## Results for sheets that contain lead: minimum direct gap, electron affinity and ionisation energy

Each of the 10 sheets that contain lead in the table was calculated with LDA in Quantum ESPRESSO, and the rows give the resulting minimum direct gap, electron affinity and ionisation energy. Structural relaxation was not part of these runs. It had been done before, with rev-vdW-DF2.

```
crystal           form  minimum direct gap (eV)  electron affinity (eV)  ionisation energy (eV)
CdPbBr4       2 layers                    2.905                     4.4                   6.988
PbIF          2 layers                    1.901                     4.7                   6.600
PbI2          2 layers                    2.350                     4.2                   6.440
PbHClO    single layer                    3.263                     3.0                   6.245
PbSb2Te4  single layer                    1.009                     4.6                   5.332
SnPbO2        4 layers                    1.619                     4.1                   5.003
GePbO2        2 layers                    2.486                     2.9                   4.783
PbSe          4 layers                    0.819                     3.9                   4.718
Pb2TeSe   single layer                    0.858                     3.9                   4.686
PbO           3 layers                    1.969                     2.8                   4.490
```

In the electron affinity column, the top value is found for PbIF and the bottom value for PbO, 4.7 eV and 2.8 eV respectively. As a rule, where the electron affinity is larger, the ionisation energy is higher too. PbSb2Te4 and PbI2 go against this tendency: PbSb2Te4 has the larger electron affinity (4.6 eV against 4.2 eV), yet its ionisation energy is lower, 5.332 eV against 6.440 eV.